The table below lists 10 point defects in crystals that contain iodine with their gap between filled and empty levels, change in volume per atom and distance to the site's neighbours. All values were calculated with PBEsol in GPAW.

```
crystal,crystal structure,defect,gap between filled and empty levels (eV),change in volume (%),mean distance to neighbours (Å)
CsGeI2Br,Pmm2,25% Se,0.00,-2.40,2.579
BaIF,P4/nmm,25% S,0.06,-2.01,3.870
LiI,wurtzite,"Br-doped, cell of 36 atoms",4.27,-1.35,2.561
BaI2,P-62m,"Br-doped, cell of 27 atoms",2.81,-1.17,3.294
GaCuI4,I-4,"Ni-doped, cell of 30 atoms",0.10,-0.12,2.533
Cs2SnI6,Fm-3m,"Bi-doped, cell of 36 atoms",0.00,0.58,3.052
RbI,CsCl type,"Cs-doped, cell of 32 atoms",3.44,0.78,3.821
Rb2ICl,P4/mmm,"Se-doped, cell of 32 atoms",0.51,0.89,3.550
Cu3AgI4,P-43m,"Cd-doped, cell of 32 atoms",0.00,1.82,2.967
NaI,I4/mmm,"Sr-doped, −1.2% biaxial strain in the (001) plane, cell of 32 atoms",0.00,2.48,3.226
```

If you sort the crystals by change in volume per atom, the gap between filled and empty levels does not rise or fall in any clear pattern.